We calculated the maximum gap near the Fermi level and maximum atomic spin moment of 9 point defects in crystals that contain calcium. The method was mBJ, and the program was VASP 6.6.1. Before these calculations, all structures had been relaxed with r2SCAN.

| crystal | crystal structure | defect | max. gap near the Fermi level (eV) | max. spin moment of an atom (μB) |
|---|---|---|---|---|
| CaCu2O2 | I4_1/amd | 25% Co | 1.645 | 2.0 |
| Ca2AsI | P3m1 | 25% Sn | 1.090 | 0.5 |
| SrCaO2 | R-3m | As-doped, cell of 28 atoms | 1.751 | 0.4 |
| CaWO4 | I4_1/a | Ta-doped, cell of 24 atoms | 4.136 | 0.4 |
| CaTaAlO5 | C2/c | Hg-doped, cell of 32 atoms | 3.074 | 0.4 |
| CaMgC2O6 | R-3 | Ga-doped, cell of 40 atoms | 6.142 | 0.3 |
| CaMgFeH6 | F-43m | Al-doped, cell of 36 atoms | 1.963 | 0.3 |
| CaF2 | fluorite | 25% K | 9.362 | 0.1 |
| CaMg3H8 | Immm | H vacancy (next to 1 Ca, 1 H and 2 Mg), cell of 23 atoms | 2.491 | 0.1 |

Of all crystals listed, CaF2 with 25% K has the largest maximum gap near the Fermi level (9.362 eV). Ca2AsI with 25% Sn has the smallest maximum gap near the Fermi level (1.090 eV). Maximum gap near the Fermi level and maximum atomic spin moment tend to move in opposite directions. Where the maximum gap near the Fermi level is larger, the maximum atomic spin moment is usually smaller. The trend does not hold for Ta-doped CaWO4 and Al-doped CaMgFeH6. Ta-doped CaWO4 has a larger maximum gap near the Fermi level than Al-doped CaMgFeH6 (4.136 eV and 1.963 eV). Its maximum atomic spin moment of 0.4 μB is still larger than the 0.3 μB of Al-doped CaMgFeH6.